**Table of maximum gap near the Fermi level and substitution energy for cadmium-doped crystals**

Below you find the maximum gap near the Fermi level and substitution energy for 13 cadmium-doped crystals. The numbers are calculated values. We used r2SCAN in the unnamed plane-wave code.

```
crystal     crystal structure                      defect  max. gap near the Fermi level (eV)  substitution energy (eV)
GaBO3                    R-3c  Cd-doped, cell of 40 atoms                                 3.4                       8.6
PtN2                     Pa-3  Cd-doped, cell of 48 atoms                                 0.9                       2.6
La2O3                   P-3m1  Cd-doped, cell of 45 atoms                                 4.0                       8.2
Mg2AlAgTe4              I-42m  Cd-doped, cell of 40 atoms                                 2.2                       1.3
NaLuS2                   R-3m  Cd-doped, cell of 28 atoms                                 2.5                       3.0
LaGaO3                   R-3c  Cd-doped, cell of 30 atoms                                 3.9                       4.7
GaAl3N4                    Pm  Cd-doped, cell of 32 atoms                                 3.2                       6.1
In2Si2O7                Fd-3m  Cd-doped, cell of 44 atoms                                 2.7                       2.6
ZnCu2SiS4              Pmn2_1  Cd-doped, cell of 32 atoms                                 1.7                       0.4
PbTe                rock salt  Cd-doped, cell of 32 atoms                                 0.7                       0.4
ScN               zinc blende  Cd-doped, cell of 32 atoms                                 2.7                       6.0
GaInAs2                   R3m  Cd-doped, cell of 28 atoms                                 0.2                       0.9
TiAl2O5                  Cmcm  Cd-doped, cell of 48 atoms                                 2.9                       7.9
```

In most cases a larger maximum gap near the Fermi level goes with a higher substitution energy. Take Cd-doped LaGaO3 and Cd-doped TiAl2O5. The maximum gap near the Fermi level of Cd-doped LaGaO3 is larger, 3.9 eV against 2.9 eV. But its substitution energy is lower, 4.7 eV against 7.9 eV.

The defects are neutral. Their energies are for atoms exchanged with the pure elements.